For 10 films that contain nitrogen, the surface energy, band gap, ionisation energy and electron affinity were obtained from r2SCAN calculations in GPAW 26.7.0 and are collected in the following table.

```
crystal        crystal structure    film  surface energy (J/m²)  band gap (eV)  ionisation energy (eV)  electron affinity (eV)
B2PN(11-20)                  R3m  10.1 Å                  0.407           0.21                     4.9                    4.69
InN(10-10)              wurtzite  12.3 Å                  1.436           0.33                     5.2                    4.89
ZnGeN2(11-20)                R3m   8.0 Å                  1.379           0.59                     5.5                    4.96
In2AsN(100)               Pmn2_1   3.9 Å                  0.413           1.81                     5.3                    3.52
Na3PN2O6(010)               Imm2  15.7 Å                  0.253           2.74                     5.6                    2.82
ScAlN2(010)                   Cm  10.1 Å                  1.789           2.90                     4.5                    1.65
AlB2N3(010)                   Cc   8.0 Å                  2.404           2.99                     5.5                    2.47
Hf2N2O(101)               I4/mmm   7.4 Å                  1.168           3.02                     5.2                    2.18
MgSiN2(010)               Pna2_1   6.5 Å                  2.140           3.23                     5.6                    2.35
Si2N2O(110)               Cmc2_1  18.9 Å                  2.019           4.40                     6.9                    2.53
```

The electron affinity ranges from 1.65 eV for ScAlN2(010) to 4.96 eV for ZnGeN2(11-20). Crystals with a larger band gap tend to have a smaller electron affinity. This tendency does not hold for Si2N2O(110) and ScAlN2(010). Although Si2N2O(110) has the larger band gap of the two (4.40 eV against 2.90 eV), its electron affinity, 2.53 eV, is larger than that of ScAlN2(010), 1.65 eV.